The table below gives the minimum direct gap, effective electron mass and effective hole mass of 11 crystals of three elements. I calculated all values with PBE+D3(BJ) in SIESTA 5.4.2. All structures had first been relaxed using PBEsol.

```
crystal    structure  minimum direct gap (eV)  electron mass (mₑ)  hole mass (mₑ)
Si5GeN8           Pm                      4.2                 0.5            1.05
MgCd4Se5       I-4m2                      1.1                 0.1            0.26
B5P4N             Cm                      1.2                 0.4            0.30
Na2PbO2   P2_12_12_1                      2.4                 1.0            1.06
Cs3I2Br         Cmmm                      4.1                 0.3            0.90
Mg3ZnSe4        R-3m                      1.5                 0.3            0.56
Si4SnC5          R3m                      2.5                 0.4            0.59
Si3Ge3N8        R-3m                      2.8                 0.4            0.80
Na3AsSe4     P-42_1c                      0.5                 0.4            0.74
Na2GeO2   P2_12_12_1                      2.8                 1.4            2.12
Ga3InN4         P3m1                      0.8                 0.1            0.41
```

Of the crystals in the table, Si5GeN8 has the largest minimum direct gap (4.2 eV) and Na3AsSe4 the smallest (0.5 eV). A larger minimum direct gap usually goes together with a larger effective hole mass in this table. Compared with Na3AsSe4, B5P4N has a larger minimum direct gap, 1.2 eV against 0.5 eV. Its effective hole mass, however, is smaller: 0.30 mₑ for B5P4N and 0.74 mₑ for Na3AsSe4.